**Crystals of space group I-42d that contain antimony: formation energy and lattice parameter a**

We calculate the formation energy and lattice parameter a of 7 crystals of space group I-42d that contain antimony. We use HSE06 and run the calculations in VASP 6.6.1. The table below shows the results. The column of mean atomic mass needs no calculation. The formula determines it.

| crystal | mean atomic mass (u) | formation energy (eV/atom) | a (Å) |
|---|---|---|---|
| CdSnSb2 | 118.7 | −0.093 | 6.5433 |
| MgGeSb2 | 85.1 | −0.133 | 6.4178 |
| CdSiSb2 | 96.0 | 0.005 | 6.3360 |
| ZnSnSb2 | 106.9 | −0.122 | 6.3126 |
| ZnGeSb2 | 95.4 | −0.066 | 6.1359 |
| ZnSiSb2 | 84.2 | −0.033 | 6.0748 |
| CuSbN2 | 53.3 | 0.566 | 4.7849 |

At the top of the lattice parameter a scale stands CdSnSb2, with 6.5433 Å. At the bottom stands CuSbN2, with 4.7849 Å. The table shows a trend. The mean atomic mass is usually higher in crystals whose lattice parameter a is larger.

An exception is MgGeSb2 against ZnSnSb2: MgGeSb2 has the larger lattice parameter a of the two (6.4178 Å against 6.3126 Å), yet its mean atomic mass of 85.1 u is lower than that of ZnSnSb2 (106.9 u). The series ZnSiSb2 6.0748 Å, ZnGeSb2 6.1359 Å, ZnSnSb2 6.3126 Å changes one element down a group. The lattice parameter a grows at every step.